Calculated values of band gaps for crystals of four elements

Using CP2K, we computed the band gaps of 6 crystals of four elements at the PBE level. The results are listed in the table. Structural relaxation had been carried out separately with PBEsol before the properties were computed. The column for the mean atomic mass contains values derived from the chemical formulae, not from the calculations.

| crystal | mean atomic mass (u) | band gap (eV) |
|---|---|---|
| SrCaTi2O6 (Cmcm) | 31.94 | 2.096 |
| Zr2SiGeO8 (Pmmm) | 34.26 | 1.298 |
| YScInN3 (Cmmm) | 48.45 | 0.567 |
| HfTiNbN3 (I4mm) | 60.21 | 0.000 |
| Ni2PdPtGe4 (Pm) | 88.68 | 0.000 |
| TiTa2CrW2 (C2/m) | 138.24 | 0.000 |

For the majority of entries, a crystal whose band gap is larger than that of another has a lower mean atomic mass.

Not every crystal treated here is necessarily one that can be made, since calculations of this kind do not show this, and some exist only on paper.